# Table of change in volume per atom and distance to the site's neighbours for point defects in crystals that contain nitrogen

The table below lists the change in volume per atom and distance to the site's neighbours of 9 point defects in crystals that contain nitrogen, which I calculated with HSE06 in the unnamed plane-wave code.

\begin{tabular}{lrrrr}
\hline
crystal & crystal structure & defect & change in volume (\%) & mean distance to neighbours (Å) \\
\hline
SiN2 & Pa-3 & Rh-doped, cell of 48 atoms & 1.733 & 1.982 \\
Sc3InN2 & P6\_3/mmc & As-doped, cell of 36 atoms & 3.772 & 2.504 \\
InN & wurtzite & 4.17\% Mn & -0.950 & 2.032 \\
Sc3InN & Pm-3m & Cd-doped, cell of 35 atoms & 0.003 & 3.138 \\
MoN & P6\_3mc & As-doped, cell of 48 atoms & 0.821 & 2.222 \\
Hf3N4 & I-43d & Mn-doped, cell of 28 atoms & -0.086 & 2.324 \\
Ti2AlN & P6\_3/mmc & 25\% Pb & 21.565 & 3.070 \\
Mg3BN3 & P6\_3/mmc & In-doped, cell of 56 atoms & 2.370 & 1.911 \\
MgGeN2 & Pna2\_1 & Sn-doped, cell of 32 atoms & 2.225 & 2.033 \\
\hline
\end{tabular}

Of the crystals in the table, Ti2AlN with 25% Pb has the largest change in volume per atom (21.565 %) and InN with 4.17% Mn the smallest (−0.950 %). I could not identify a clear trend linking the changes in volume per atom to the distances to the site's neighbours in this set.